This file holds density of states near the Fermi level, mean nearest-neighbour distance and Fermi velocity for 10 elemental crystals. The values come from PBE+D4 calculations run in VASP 6.6.1.

```
crystal,structure,DOS within 0.2 eV of the Fermi level (states/eV per atom),mean nearest-neighbour distance (Å),mean Fermi velocity (×10⁵ m/s)
Au,fcc,0.284,2.9027,13.4
Al,fcc,0.377,2.8181,14.8
S,R-3m,0.443,2.5438,15.0
In,I4/mmm,0.452,3.2999,14.9
Na,bcc,0.457,3.6134,10.7
Rb,bcc,0.888,4.8282,7.4
Sr,bcc,1.183,4.0680,2.9
Ca,fcc,1.300,3.8879,3.8
Ca,I4/mmm,1.389,3.7540,3.2
La,I4/mmm,2.046,3.5965,3.8
```

Sorting by density of states near the Fermi level roughly reverses the order by Fermi velocity. Crystals with a higher density of states near the Fermi level mostly have a lower Fermi velocity. The trend does not hold for La and Sr. Density of states near the Fermi level: 2.046 states/eV per atom for La, 1.183 states/eV per atom for Sr. Fermi velocity: 3.8 ×10⁵ m/s for La, 2.9 ×10⁵ m/s for Sr. So La has the higher density of states near the Fermi level, but its Fermi velocity is higher. Among these crystals, the Fermi velocity of S is highest, at 15.0 ×10⁵ m/s. The Fermi velocity of Sr is lowest, at 2.9 ×10⁵ m/s.